Maximum atomic spin moment and gap between filled and empty levels of antimony-doped crystals that contain oxygen

Here the maximum atomic spin moment and gap between filled and empty levels of 10 antimony-doped crystals that contain oxygen are shown. Each value was calculated in VASP, with PBEsol as the method.

```
crystal    crystal structure                      defect  max. spin moment of an atom (μB)  gap between filled and empty levels (eV)
ZrTiPb2O6               P4mm  Sb-doped, cell of 40 atoms                             0.306                                      0.00
HfTi2VO8                  P2  Sb-doped, cell of 48 atoms                             1.090                                      0.00
Ca2Mn3O8                C2/m  Sb-doped, cell of 26 atoms                             2.677                                      0.00
SiGe2SnO8                 C2  Sb-doped, cell of 24 atoms                             0.216                                      0.10
Mg6ZnO7                 C2/m  Sb-doped, cell of 42 atoms                             0.157                                      0.11
ZrO2                  Pca2_1  Sb-doped, cell of 48 atoms                             0.262                                      0.18
LuScSi2O7                 C2  Sb-doped, cell of 44 atoms                             0.215                                      0.27
Ba3SiO5               I4/mcm  Sb-doped, cell of 36 atoms                             0.214                                      0.47
SiGeO4                    C2  Sb-doped, cell of 36 atoms                             0.212                                      0.54
SiO2                P4_32_12  Sb-doped, cell of 24 atoms                             0.212                                      0.58
```

When the crystals are compared in pairs, the one with the larger maximum atomic spin moment usually has the smaller gap between filled and empty levels. Not all crystals follow the trend, as Sb-doped Ba3SiO5 and Sb-doped Mg6ZnO7 show. The maximum atomic spin moment is larger for Sb-doped Ba3SiO5 (0.214 μB versus 0.157 μB), but the gap between filled and empty levels of Sb-doped Ba3SiO5, 0.47 eV, is larger than that of Sb-doped Mg6ZnO7, 0.11 eV.